Point defects in crystals that contain gallium and their change in volume per atom, substitution energy and distance to the site's neighbours

The following table gathers calculated change in volume per atom, substitution energy and distance to the site's neighbours for 6 point defects in crystals that contain gallium. The calculations were performed in MACE 0.3.16 at the MACE-MPA-0+D3(BJ) level.

| crystal | crystal structure | defect | change in volume (%) | substitution energy (eV) | mean distance to neighbours (Å) |
|---|---|---|---|---|---|
| GaInTe2 | P-6m2 | Cl-doped, cell of 32 atoms | -1.100 | -0.6 | 2.57 |
| GaInSeS | P3m1 | Pb-doped, cell of 32 atoms | 1.524 | 1.1 | 2.68 |
| GaAlSb2 | P-4m2 | Zn-doped, cell of 32 atoms | -0.013 | 0.3 | 2.63 |
| AlGaCu2O4 | P-3m1 | Si-doped, cell of 32 atoms | -1.851 | -1.6 | 1.82 |
| Ga2SeS | P-6m2 | Ge-doped, cell of 32 atoms | -0.222 | 1.2 | 2.39 |
| Ga2In2TeSe3 | P3m1 | Si-doped, cell of 32 atoms | -0.559 | 0.9 | 2.45 |

The extremes of substitution energy are found in Ge-doped Ga2SeS (1.2 eV) and Si-doped AlGaCu2O4 (-1.6 eV). A higher substitution energy tends to accompany a larger change in volume per atom in this table. The tendency does not hold for Ge-doped Ga2SeS and Pb-doped GaInSeS. Although the substitution energy of Ge-doped Ga2SeS is higher (1.2 eV as against 1.1 eV), its change in volume per atom of -0.222 % is smaller than the 1.524 % of Pb-doped GaInSeS. Those crystals that contain selenium, 3 in number, average 1.1 eV in substitution energy, whereas the rest average -0.6 eV.

The defects are neutral, and their energies refer to atoms exchanged with the pure elements.